### Summary of mean nearest-neighbour distance and density for crystals that contain lanthanum

For 14 crystals that contain lanthanum we calculated the mean nearest-neighbour distance and density with HSE06, running VASP, and the results are summarised below. The mean atomic mass is not a calculated result but follows from the formula.

| crystal | structure | mean atomic mass (u) | mean nearest-neighbour distance (Å) | density (g/cm³) |
|---|---|---|---|---|
| LaAl2BiO6 | P-3m1 | 49.8 | 1.96 | 6.30 |
| LaY2Al3O9 | Cm | 36.1 | 1.90 | 4.94 |
| LaLuAl2O6 | P4/mmm | 46.4 | 2.00 | 7.49 |
| LaAuSe2 | Pnnm | 123.5 | 2.59 | 7.12 |
| LaAlAg2O4 | C2/m | 55.7 | 2.02 | 6.16 |
| LaGaO3 | R-3c | 51.3 | 2.06 | 7.24 |
| LaVO4 | I4_1/amd | 42.3 | 1.83 | 4.65 |
| LaAlSe3 | R-3c | 80.6 | 2.62 | 5.64 |
| LaAlCu2O4 | C2/m | 44.6 | 1.90 | 5.34 |
| LaLu3Y2O9 | Cm | 65.7 | 2.23 | 7.89 |
| LaYSi2O7 | C2 | 36.0 | 1.75 | 4.36 |
| LaInAu2O4 | C2/m | 89.0 | 2.08 | 8.63 |
| LaAlAu2O4 | C2/m | 78.0 | 2.00 | 8.65 |
| Ba2LaRuO6 | R-3 | 61.1 | 2.15 | 6.53 |

Of these crystals, LaAlAu2O4 has the highest density, at 8.65 g/cm³, whilst LaYSi2O7 has the lowest density, at 4.36 g/cm³. In most cases a crystal with a higher mean atomic mass also has a higher density. One exception is LaAlSe3, whose mean atomic mass of 80.6 u is higher than the 46.4 u of LaLuAl2O6, whilst its density, 5.64 g/cm³, is lower than 7.49 g/cm³. Although its atoms are heavier, LaAlSe3 is the less dense of the two. Its volume per atom is 23.70 Å³, against 10.28 Å³ for LaLuAl2O6. The series LaAlCu2O4 5.34 g/cm³, LaAlAg2O4 6.16 g/cm³, LaAlAu2O4 8.65 g/cm³ changes one element down a group, and the density increases each time. Averaged over the 3 crystals that contain gold, the density is 8.13 g/cm³. For the others it is 6.05 g/cm³.